Using GPAW and MS2, I worked out the minimum direct gap and effective hole mass of 6 crystals that contain scandium. The results are gathered in the table. The atomic positions and cells had been relaxed with PBEsol before I ran these calculations. No calculation lies behind the mean atomic mass. The formula fixes it.

```
crystal,minimum direct gap (eV),hole mass (mₑ),mean atomic mass (u)
YScAlN3 (P3m1),1.79,0.440,34
LiScS2 (R-3m),2.95,0.541,29
ScAlGaN3 (P3m1),2.42,0.681,31
ScAlInN3 (P3m1),2.64,0.700,38
ScInN2 (R3m),1.35,0.908,47
Sc2TeSe2 (I-4m2),0.52,0.991,75
```

I see a general tendency for the effective hole mass to be larger when the mean atomic mass is higher. It is a tendency, not a law. The tendency does not hold for YScAlN3 compared with LiScS2. Although the mean atomic mass of YScAlN3 is higher (34 u against 29 u), its effective hole mass, 0.440 mₑ, is smaller than the 0.541 mₑ of LiScS2.